# Crystals of space group Cm compared by mean nearest-neighbour distance and formation energy

For 18 crystals of space group Cm, the mean nearest-neighbour distance and formation energy were calculated with PET-MAD-S 1.6, using UPET. The results are collected in the table that follows. The mean atomic mass is included for reference. It depends only on the formula and not on any calculation.

| crystal | mean nearest-neighbour distance (Å) | formation energy (eV/atom) | mean atomic mass (u) |
|---|---|---|---|
| Mg2ZnCd2Hg3Te8 | 2.7649 | -0.5663 | 122.6 |
| In6Sb3As2P | 2.6623 | -0.2751 | 102.9 |
| Ba4Y2ScInSe10 | 2.8288 | -2.0958 | 93.1 |
| Al3GaIn2Sb6 | 2.6924 | -0.2305 | 92.6 |
| SnPI | 2.7017 | -0.0460 | 92.2 |
| W4MoN5 | 2.1658 | -0.2429 | 90.1 |
| TaW3Si6Ge2 | 2.6091 | -0.2041 | 87.2 |
| GaInB2Sb4 | 2.4177 | 0.2598 | 86.7 |
| AlIn2As2P | 2.4638 | -0.4627 | 72.9 |
| Mg6Sb3As | 2.7849 | -0.5480 | 58.6 |
| Si3Ge5 | 2.3933 | 0.0198 | 55.9 |
| Al4SbAs2P | 2.4452 | -0.5139 | 51.3 |
| Al5In2SbAsP5 | 2.4207 | -0.5259 | 51.2 |
| Al5InAs3P3 | 2.4115 | -0.6068 | 47.3 |
| Al3Ga3As2P4 | 2.3820 | -0.5915 | 47.0 |
| Si2Ge5C3 | 2.0401 | 0.6740 | 45.5 |
| ScGaN2 | 1.9873 | -1.2267 | 35.7 |
| Al3B5P4N4 | 1.7092 | -0.4251 | 19.7 |

Of all the entries, Ba4Y2ScInSe10 shows the largest mean nearest-neighbour distance and Al3B5P4N4 the smallest: 2.8288 Å against 1.7092 Å. Broadly speaking, mean nearest-neighbour distance and mean atomic mass increase together in this table. The tendency does not hold everywhere. For Al4SbAs2P, the mean nearest-neighbour distance is 2.4452 Å, above the 2.1658 Å of W4MoN5, but the mean atomic mass of Al4SbAs2P, 51.3 u, is lower than that of W4MoN5, 90.1 u. A close match in mean nearest-neighbour distance does not guarantee a close match in mean atomic mass. Mg2ZnCd2Hg3Te8 and Mg6Sb3As lie at 2.7649 Å and 2.7849 Å in the one, yet at 122.6 u and 58.6 u in the other.

A calculation of this type cannot establish that a crystal can be made, and some of those considered here are so far known only from theory.